The table covers 6 point defects in crystals that contain tellurium. Its columns give the defect formation energy and density of states near the Fermi level. Every value comes from a calculation with r2SCAN+D3(BJ) in GPAW.

\begin{tabular}{lrrrr}
\hline
crystal & crystal structure & defect & defect formation energy (eV) & DOS within 0.4 eV of the Fermi level (states/eV per atom) \\
\hline
ZrHfTe2Se2 & P-3m1 & Zr-on-Hf antisite, cell of 24 atoms & -0.2 & 0.22 \\
HfTiTe2Se2 & P3m1 & Ti-on-Te antisite (next to 3 Ti), cell of 24 atoms & 3.3 & 0.65 \\
HfSiTe & P4/nmm & Te vacancy, cell of 23 atoms & 3.4 & 0.34 \\
NiTeSe & P3m1 & H interstitial, cell of 28 atoms & 0.8 & 0.44 \\
ZrTeSe & P3m1 & H interstitial, cell of 28 atoms & 0.7 & 0.15 \\
ZrPtTeSe3 & P3m1 & Se vacancy (site 2 of 3), cell of 23 atoms & 1.8 & 0.25 \\
\hline
\end{tabular}

In defect formation energy, the Te vacancy in HfSiTe leads the table with 3.4 eV. The Zr-on-Hf antisite in ZrHfTe2Se2 comes last with -0.2 eV. The defect formation energy tends to follow the density of states near the Fermi level. It is mostly higher where the density of states near the Fermi level is higher. The Zr-on-Hf antisite in ZrHfTe2Se2 is an exception. Its density of states near the Fermi level is higher than that of the H interstitial in ZrTeSe, 0.22 states/eV per atom against 0.15 states/eV per atom. Yet its defect formation energy is lower, -0.2 eV against 0.7 eV. Averaged over the 3 crystals that contain zirconium, the defect formation energy is 0.8 eV. Averaged over the others, it is 2.5 eV.

Each defect is neutral. Its energy assumes that atoms go to or come from the pure elements.